**Data set of films that contain lanthanum: work function and surface energy**

The table below gives work function and surface energy for 9 films that contain lanthanum, calculated with PBE using CP2K 2026.2.

```
crystal,crystal structure,film,work function (eV),surface energy (J/m²)
LaPd2Sb2(100),P4/nmm,7.0 Å,4.06,0.75
LaPt2SiGe(100),P4/nmm,8.7 Å,4.04,1.15
LaIr2As2(110),P4/nmm,6.5 Å,3.92,1.04
LaNi2As2(100),P4/nmm,6.4 Å,3.81,0.98
LaSn3(111),Cu3Au type,8.3 Å,3.80,0.47
KLaAl8(010),C2/m,4.4 Å,3.60,0.83
LaPd3(111),Cu3Au type,4.9 Å,3.32,1.01
LaSiGe(100),I-4m2,4.3 Å,3.04,0.90
La2InCu2(101),P4/mbm,5.3 Å,2.67,0.92
```

We see no clear connection between the work function and the surface energy of these crystals. The surface energy ranges from 0.47 J/m² for LaSn3(111) to 1.15 J/m² for LaPt2SiGe(100).